**Density, maximum atomic spin moment and lattice parameter a across crystals of the CsCl type**

The rows hold 7 crystals of the CsCl type. Their density, maximum atomic spin moment and lattice parameter a are calculated values, obtained with r2SCAN+rVV10 in the unnamed code. Mean atomic mass comes from the formula alone, not from the calculations.

| crystal | mean atomic mass (u) | density (g/cm³) | max. spin moment of an atom (μB) | a (Å) |
|---|---|---|---|---|
| MnRu | 78.0 | 9.75 | 3.4 | 2.984 |
| MnPt | 125.0 | 13.91 | 4.1 | 3.102 |
| CoCu | 61.2 | 9.23 | 1.8 | 2.803 |
| TiCo | 53.4 | 6.71 | 1.4 | 2.979 |
| FeCo | 57.4 | 8.42 | 3.1 | 2.828 |
| FeNi | 57.3 | 8.36 | 3.1 | 2.833 |
| GdAg | 132.6 | 9.23 | 7.3 | 3.627 |

- No crystal in the table exceeds GdAg in maximum atomic spin moment, at 7.3 μB. None falls below TiCo, at 1.4 μB.
- Maximum atomic spin moment and mean atomic mass go together, as a rule. A larger maximum atomic spin moment mostly comes with a higher mean atomic mass.
- Compare FeNi with CoCu. The maximum atomic spin moment is 3.1 μB for FeNi and 1.8 μB for CoCu. The mean atomic mass is 57.3 u and 61.2 u. So FeNi has the larger maximum atomic spin moment and yet the lower mean atomic mass.
- The mean maximum atomic spin moment is 2.1 μB for the 3 crystals that contain cobalt, and 4.5 μB for the rest.